## Mean nearest-neighbour distance, density of states near the Fermi level and density of crystals that contain gallium

For 9 crystals that contain gallium, the mean nearest-neighbour distance, density of states near the Fermi level and density were calculated with PBE using CP2K, and the results are given below. The column for mean atomic mass was derived from the chemical formula, not calculated.

```
crystal             mean nearest-neighbour distance (Å)  DOS within 0.2 eV of the Fermi level (states/eV per atom)  mean atomic mass (u)  density (g/cm³)
Ta3V3GaGe (R3)                                   2.5596                                                       1.60                 104.8            11.17
GaCu6Ge (Pmm2)                                   2.6126                                                       0.29                  65.5             8.42
LaGa3Pd2 (P6/mmm)                                2.7681                                                       0.41                  93.5             8.19
GaCd3 (R-3m)                                     2.9735                                                       0.36                 101.7             7.58
TiZnGa2 (P4/mmm)                                 2.7828                                                       0.30                  63.2             6.81
Ga3Sb2P (I4/mmm)                                 2.6236                                                       0.48                  80.6             5.90
GaSb2As2P (I-4m2)                                2.6359                                                       0.35                  82.3             4.72
MgGaHC (P4/mmm)                                  2.2111                                                       0.12                  26.8             4.05
GaSi (zinc blende)                               2.4539                                                       0.61                  48.9             3.57
```

The highest density was found for Ta3V3GaGe, at 11.17 g/cm³. The lowest density belonged to GaSi, at 3.57 g/cm³. As a tendency, the mean atomic mass was higher for crystals with a higher density. Against this tendency, the mean atomic mass of GaCu6Ge (65.5 u) was lower than that of GaCd3 (101.7 u), even though its density was higher (8.42 g/cm³ against 7.58 g/cm³). Although its atoms were heavier, GaCd3 was the less dense of the two because they took up more room, with a volume per atom of 22.3 Å³ against 12.9 Å³ for GaCu6Ge.